The 6 films with (100) faces in the table below were treated with r2SCAN in GPAW, and their calculated ionisation energy, electron affinity and mean nearest-neighbour distance are listed.

```
crystal        crystal structure   film  ionisation energy (eV)  electron affinity (eV)  mean nearest-neighbour distance (Å)
SiGeO4(100)                 P2_1  4.3 Å                     8.7                    3.80                                1.653
AlGa4As5(100)               Imm2  4.0 Å                     5.6                    3.57                                2.393
Cd2SeS(100)               Pmn2_1  4.2 Å                     6.1                    3.72                                2.494
BaCdAsF(100)              P4/nmm  4.4 Å                     3.7                    2.67                                2.588
Na2TeO3(100)                Pma2  5.3 Å                     4.0                    0.89                                2.070
Al3As2P(100)               I-4m2  8.0 Å                     5.7                    4.17                                2.387
```

Al3As2P(100) shows the largest electron affinity (4.17 eV) and Na2TeO3(100) the smallest (0.89 eV). A higher ionisation energy is, on the whole, accompanied by a larger electron affinity. This tendency is not without exceptions. SiGeO4(100) has a higher ionisation energy than Al3As2P(100) (8.7 eV against 5.7 eV), yet its electron affinity is smaller (3.80 eV against 4.17 eV).